The table below lists the effective electron mass and maximum zone-centre phonon frequency without LO shift of 12 crystals that contain selenium, calculated with rev-vdW-DF2 in VASP 6.6.1.

```
crystal            electron mass (mₑ)  max. phonon at Γ, no LO shift (cm⁻¹)
W3TeSe2S3 (Cm)                    0.6                                   400
SiSe2 (Ibam)                      0.6                                   484
AlSe (C2/m)                       0.4                                   448
ZnPbSeS (P3m1)                    0.3                                   249
Ge2SeS (Amm2)                     0.2                                   282
ZnSnSeS (P-6m2)                   0.2                                   358
CdPbSeS (R3m)                     0.2                                   203
InSe (C2/m)                       0.2                                   206
SnSe (Pnma)                       0.1                                   179
Pb2Bi2Se5 (P-3m1)                 0.1                                   165
PbSe (Cmcm)                       0.1                                   134
GaSe (R3m)                        0.1                                   297
```

SiSe2 shows the highest maximum zone-centre phonon frequency without LO shift in the set, 484 cm⁻¹, while the lowest maximum zone-centre phonon frequency without LO shift, 134 cm⁻¹, is found for PbSe. Crystals with a higher maximum zone-centre phonon frequency without LO shift tend to have a larger effective electron mass as well, although the trend is not without exceptions. One departure from the trend concerns GaSe and CdPbSeS. With 297 cm⁻¹ against 203 cm⁻¹, GaSe has the higher maximum zone-centre phonon frequency without LO shift, but its effective electron mass (0.1 mₑ) is smaller than that of CdPbSeS (0.2 mₑ). ZnSnSeS and ZnPbSeS likewise do not follow the tendency. ZnSnSeS shows the higher maximum zone-centre phonon frequency without LO shift, 358 cm⁻¹ compared with 249 cm⁻¹ for ZnPbSeS, but its effective electron mass, 0.2 mₑ, is smaller than the 0.3 mₑ of ZnPbSeS. Taking separately the 4 crystals that contain lead, one finds a mean maximum zone-centre phonon frequency without LO shift of 188 cm⁻¹ for them and of 332 cm⁻¹ for the rest.